Volume per atom, minimum direct gap and density for a set of crystals that contain boron

Using SIESTA with PBE, volume per atom, minimum direct gap and density were computed for 10 crystals that contain boron, and these values make up the table below. Mean atomic masses need no calculation of this kind, since they follow from the formula.

```
crystal,mean atomic mass (u),volume per atom (Å³),minimum direct gap (eV),density (g/cm³)
AlBN2 (P-4m2),16,8.2,3.1,3.32
ScBN2 (R-3m),21,8.5,2.1,4.10
ScBN2 (R3m),21,10.1,2.6,3.43
BAsO4 (I-4),25,11.8,4.4,3.52
B5SbP4 (Imm2),30,13.2,0.7,3.78
InBO3 (R-3c),35,11.0,2.8,5.25
GaBP2 (P-4m2),36,16.2,0.4,3.66
B3SbP2 (I-4m2),36,14.0,0.6,4.27
InB2AsN2 (Cm),40,16.9,0.5,3.91
GaIn2BN4 (Cm),46,12.5,0.3,6.09
```

Of all entries, BAsO4 shows the largest minimum direct gap (4.4 eV), while GaIn2BN4 shows the smallest (0.3 eV). Next, set minimum direct gap against mean atomic mass. On the whole, the crystals with a larger minimum direct gap are those with a lower mean atomic mass. InBO3 runs against this trend. Its minimum direct gap is larger than that of ScBN2 (R-3m) (2.8 eV against 2.1 eV), yet its mean atomic mass is higher (35 u against 21 u). Splitting the table helps. For the 3 crystals that contain phosphorus, the mean minimum direct gap is 0.6 eV, and for the remaining ones it is 2.3 eV.